Mean nearest-neighbour distance, minimum direct gap, electron affinity and ionisation energy of films that contain phosphorus

Using CP2K 2026.2 with PBE, we computed the mean nearest-neighbour distance, minimum direct gap, electron affinity and ionisation energy of 11 films that contain phosphorus. The table gives the values.

| crystal | crystal structure | film | mean nearest-neighbour distance (Å) | minimum direct gap (eV) | electron affinity (eV) | ionisation energy (eV) |
|---|---|---|---|---|---|---|
| Al2AsP(11-20) | R3m | 3.9 Å | 2.34 | 2.245 | 3.9 | 6.04 |
| GaInAsP(11-20) | P3m1 | 4.1 Å | 2.41 | 1.817 | 3.7 | 5.44 |
| Al3AsP2(100) | – | 8 Å, As at the surface | 2.36 | 1.659 | 4.2 | 5.54 |
| Al6AsP4N(100) | – | 8 Å, N at the surface | 2.20 | 1.596 | 3.9 | 5.26 |
| BP(110) | zinc blende | 6.4 Å | 1.92 | 1.566 | 5.1 | 5.79 |
| Al6SbAsP4(100) | – | 8 Å, Sb at the surface | 2.37 | 1.551 | 4.2 | 5.41 |
| InBP2(11-20) | R3m | 3.6 Å | 2.05 | 1.200 | 4.3 | 5.45 |
| InP(110) | – | 8 Å, P at the surface | 2.55 | 1.180 | 4.0 | 5.16 |
| In3SbAsP(010) | Imm2 | 4.4 Å | 2.62 | 0.959 | 3.8 | 4.75 |
| YPbPSe(110) | P4/mmm | 5.9 Å | 2.81 | 0.914 | 3.1 | 3.59 |
| In2SbP(110) | – | 8 Å, Sb at the surface | 2.60 | 0.502 | 3.6 | 4.08 |

Of the crystals in the table, Al2AsP(11-20) had the highest ionisation energy (6.04 eV) and YPbPSe(110) the lowest ionisation energy (3.59 eV). As a tendency, a higher ionisation energy went with a larger minimum direct gap in this table. BP(110) and GaInAsP(11-20) went against the tendency. The ionisation energy was higher for BP(110) (5.79 eV) than for GaInAsP(11-20) (5.44 eV), while the minimum direct gap of BP(110) (1.566 eV) was smaller than that of GaInAsP(11-20) (1.817 eV). Averaged over the 4 crystals that contain aluminium, the ionisation energy was 5.56 eV. For the remaining crystals the mean was 4.89 eV.